# Density and Fermi velocity for a set of crystals that contain selenium

The table below gives the density and Fermi velocity of 6 crystals that contain selenium, calculated with vdW-DF-C09 in SIESTA 5.4.2.

| crystal | structure | density (g/cm³) | mean Fermi velocity (×10⁵ m/s) |
|---|---|---|---|
| GaHgSe2 | R-3m | 8.14 | 11.92 |
| CoPdSeO | R3m | 7.75 | 1.78 |
| CdSe | rock salt | 7.04 | 4.25 |
| GaInSe2 | R-3m | 5.96 | 5.72 |
| GeSe2 | CdI2 type | 5.75 | 4.21 |
| ScSe | rock salt | 5.15 | 6.62 |

In this table, the Fermi velocity and the density do not appear to be related in any clear way. Of the crystals in the table, GaHgSe2 has the highest density, at 8.14 g/cm³, and ScSe has the lowest density, at 5.15 g/cm³.